## Change in volume per atom and distance to the site's neighbours of point defects in crystals that contain carbon

The table lists change in volume per atom and distance to the site's neighbours for 11 point defects in crystals that contain carbon, calculated with PET-OMat-S in UPET 0.3.1.

| crystal | crystal structure | defect | change in volume (%) | mean distance to neighbours (Å) |
|---|---|---|---|---|
| Ca2Si3C | R32 | Cl-doped, cell of 24 atoms | 11.2 | 2.611 |
| HfSiC2 | R3m | In-doped, +2.25% biaxial strain in the (0001) plane, cell of 28 atoms | 0.9 | 2.342 |
| Ti2C | Fd-3m | 25% S | 6.5 | 2.321 |
| Hf3TiC4 | Cmmm | Zr-doped, cell of 32 atoms | 1.5 | 2.319 |
| Ta2Mo2CN3 | P3m1 | 25% W | 0.1 | 2.214 |
| Ge3C | P-4m2 | B-doped, cell of 32 atoms | 0.5 | 2.125 |
| Al4C3 | R-3m | In-doped, cell of 63 atoms | 1.1 | 2.083 |
| SiC | R3m | 12.5% Cu | 1.3 | 1.996 |
| Si7Ge2SnC6 | Pm | P-doped, cell of 32 atoms | 0.0 | 1.919 |
| SnC7 | P-43m | Al-doped, cell of 32 atoms | −2.9 | 1.832 |
| MgCN2 | P6_3/mmc | 25% B | 0.3 | 1.334 |

Distance to the site's neighbours is largest for Cl-doped Ca2Si3C (2.611 Å) and smallest for MgCN2 with 25% B (1.334 Å). Distance to the site's neighbours tends to be larger where change in volume per atom is larger. Compare SiC with 12.5% Cu and Ta2Mo2CN3 with 25% W. SiC with 12.5% Cu has a larger change in volume per atom (1.3 % vs 0.1 %), but its distance to the site's neighbours is smaller: 1.996 Å vs 2.214 Å.